# Computed defect formation energy and outward shift of the neighbours for a set of point defects in crystals that contain cobalt

Calculations with SevenNet-l3i5 in SevenNet gave the defect formation energy and outward shift of the neighbours of 18 point defects in crystals that contain cobalt, which the table reports.

```json
[
  {"crystal": "CoSb3", "crystal structure": "Im-3", "defect": "Sb-on-Co antisite, cell of 32 atoms", "defect formation energy (eV)": 2.1, "mean outward shift of neighbours (Å)": 0.335},
  {"crystal": "CoNiSi4", "crystal structure": "C2/m", "defect": "Ni-on-Si antisite (next to 1 Co and 3 Ni), cell of 36 atoms", "defect formation energy (eV)": 0.0, "mean outward shift of neighbours (Å)": 0.140},
  {"crystal": "CoNi3Si8", "crystal structure": "Pm-3m", "defect": "Si-on-Ni antisite, cell of 24 atoms", "defect formation energy (eV)": 2.6, "mean outward shift of neighbours (Å)": 0.113},
  {"crystal": "CoPt3Si2Ge2", "crystal structure": "Pm", "defect": "Co-on-Si antisite (6-fold site), cell of 32 atoms", "defect formation energy (eV)": 1.8, "mean outward shift of neighbours (Å)": 0.104},
  {"crystal": "Co3NiSi8", "crystal structure": "Pm-3m", "defect": "Si vacancy, cell of 23 atoms", "defect formation energy (eV)": 1.6, "mean outward shift of neighbours (Å)": 0.016},
  {"crystal": "Al4CoCu2Ir", "crystal structure": "Cmm2", "defect": "Ir-on-Cu antisite, cell of 32 atoms", "defect formation energy (eV)": -0.8, "mean outward shift of neighbours (Å)": 0.016},
  {"crystal": "TiCoSi", "crystal structure": "P-62m", "defect": "Co-on-Si antisite (next to 6 Co and 3 Ti), cell of 27 atoms", "defect formation energy (eV)": 1.9, "mean outward shift of neighbours (Å)": 0.013},
  {"crystal": "Co2SiGe", "crystal structure": "P2_1", "defect": "Co-on-Si antisite (next to 7 Co, 3 Ge and 3 Si), cell of 32 atoms", "defect formation energy (eV)": 1.3, "mean outward shift of neighbours (Å)": -0.002},
  {"crystal": "TiCo2", "crystal structure": "cubic Laves", "defect": "Ti-on-Co antisite, cell of 24 atoms", "defect formation energy (eV)": 1.1, "mean outward shift of neighbours (Å)": -0.010},
  {"crystal": "TaCo6Mo", "crystal structure": "P-6m2", "defect": "Co vacancy (site 2 of 2), cell of 23 atoms", "defect formation energy (eV)": 1.5, "mean outward shift of neighbours (Å)": -0.032},
  {"crystal": "ScTiCo4", "crystal structure": "F-43m", "defect": "Co vacancy, cell of 23 atoms", "defect formation energy (eV)": 1.5, "mean outward shift of neighbours (Å)": -0.033},
  {"crystal": "TiCo6Mo", "crystal structure": "P-6m2", "defect": "Co vacancy (site 1 of 2), cell of 23 atoms", "defect formation energy (eV)": 1.3, "mean outward shift of neighbours (Å)": -0.033},
  {"crystal": "VCo2MoSi2", "crystal structure": "P-4m2", "defect": "V-on-Mo antisite, cell of 24 atoms", "defect formation energy (eV)": -0.3, "mean outward shift of neighbours (Å)": -0.036},
  {"crystal": "Al6CoPt3", "crystal structure": "P3m1", "defect": "Al vacancy (site 1 of 6), cell of 29 atoms", "defect formation energy (eV)": 2.1, "mean outward shift of neighbours (Å)": -0.039},
  {"crystal": "Al3CoAg2", "crystal structure": "P3m1", "defect": "Ag vacancy (next to 6 Ag, 3 Al and 3 Co), cell of 23 atoms", "defect formation energy (eV)": 0.6, "mean outward shift of neighbours (Å)": -0.064},
  {"crystal": "ZrCo2", "crystal structure": "cubic Laves", "defect": "Zr vacancy, cell of 23 atoms", "defect formation energy (eV)": 1.7, "mean outward shift of neighbours (Å)": -0.065},
  {"crystal": "TiCoSb", "crystal structure": "R3m", "defect": "Co-on-Sb antisite, −2% biaxial strain in the (111) plane, cell of 24 atoms", "defect formation energy (eV)": 2.5, "mean outward shift of neighbours (Å)": -0.074},
  {"crystal": "CoNi4Si10", "crystal structure": "Immm", "defect": "Ni vacancy (site 1 of 2), cell of 29 atoms", "defect formation energy (eV)": 1.4, "mean outward shift of neighbours (Å)": -0.128}
]
```

The Si-on-Ni antisite in CoNi3Si8 shows the highest defect formation energy in the table, 2.6 eV. The lowest defect formation energy, -0.8 eV, belongs to the Ir-on-Cu antisite in Al4CoCu2Ir. In this set, the outward shift of the neighbours does not follow the defect formation energy in any clear way. The mean defect formation energy is 0.6 eV among the 3 crystals that contain aluminium and 1.5 eV among the others.